Below you will find 9 crystals of space group F-43m with their refractive index and elastic constant C12, all of them computed with PBEsol in VASP.

```
crystal    long-wavelength refractive index  C12 (GPa)
TlAgGeF6                                1.7      35.60
MgAl4CdO8                               1.8     157.88
Mg4SiPbO8                               2.0     114.13
MgGa4CdO8                               2.0     149.19
MgSc4CdO8                               2.1     123.31
MgIn4CdO8                               2.1     116.74
SiGe6O8                                 2.2      30.94
Si7GeC8                                 2.7     134.65
LiHfAlPd                                4.5      98.21
```

I don't see a clear connection between the refractive index and the elastic constant C12 in these results. The refractive index ranges from 1.7 for TlAgGeF6 to 4.5 for LiHfAlPd.

Some of these crystals exist only on paper, and calculations like these don't show which of them can actually be made.